A table of density, Fermi velocity and mean nearest-neighbour distance for crystals that contain tin

The density, Fermi velocity and mean nearest-neighbour distance given here for 8 crystals that contain tin were calculated, with LDA as the method and CP2K as the code. The mean atomic mass is listed for reference. It was not computed. It is fixed by the formula.

```
crystal   structure  density (g/cm³)  mean Fermi velocity (×10⁵ m/s)  mean nearest-neighbour distance (Å)  mean atomic mass (u)
Sn2TeSe        P4mm            7.084                            6.84                                2.996                 111.0
LaSn3    Cu3Au type            7.867                            6.87                                3.331                 123.8
SiSn2C          R3m            6.051                            7.56                                2.122                  69.4
Si2Sn        P6/mmm            5.023                           10.77                                2.614                  58.3
GeSn          I-4m2            7.203                           12.86                                2.804                  95.7
AgSn           R-3m            9.116                           13.08                                2.892                 113.3
SnAs           I4mm            6.805                           13.78                                2.666                  96.8
SnP       rock salt            6.062                           14.77                                2.737                  74.8
```

Start with the extremes. AgSn has the highest density in the table, at 9.116 g/cm³. Si2Sn has the lowest, at 5.023 g/cm³. A rough rule holds in this set. A higher mean atomic mass tends to come with a higher density. Treat it as a tendency only. Here is a case that breaks the rule. Sn2TeSe has a mean atomic mass of 111.0 u, GeSn one of 95.7 u. So the mean atomic mass is higher for Sn2TeSe. Its density is 7.084 g/cm³, though, and that is lower than 7.203 g/cm³ for GeSn.